### Calculated minimum direct gap and density of crystals of space group C2

This table holds calculated minimum direct gap and density for 9 crystals of space group C2. The method was PBEsol, and the program was SIESTA 5.4.2.

```
crystal       minimum direct gap (eV)  density (g/cm³)
SiO2                              6.1             1.98
ZnIn4CdSe8                        0.9             5.46
Cd4Hg2Te4SeS                      0.2             6.39
KInH2O2                           0.2             3.84
YScSi2O7                          4.9             3.78
B5Sb2AsN2                         0.9             5.75
TaNbN2                            0.5            11.75
LuYSi2O7                          4.8             5.14
MgV2CdO7                          2.8             4.05
```

Split the table by whether the crystals contain silicon. The 3 that do have a mean minimum direct gap of 5.3 eV. The others have 0.9 eV. A larger minimum direct gap usually goes with a lower density in this table. Not all pairs follow the trend. ZnIn4CdSe8 has a larger minimum direct gap than KInH2O2 (0.9 eV vs. 0.2 eV). Its density is higher, though: 5.46 g/cm³ vs. 3.84 g/cm³.

Not every crystal here is known to be makeable. Some exist only on paper. These calculations do not settle that question.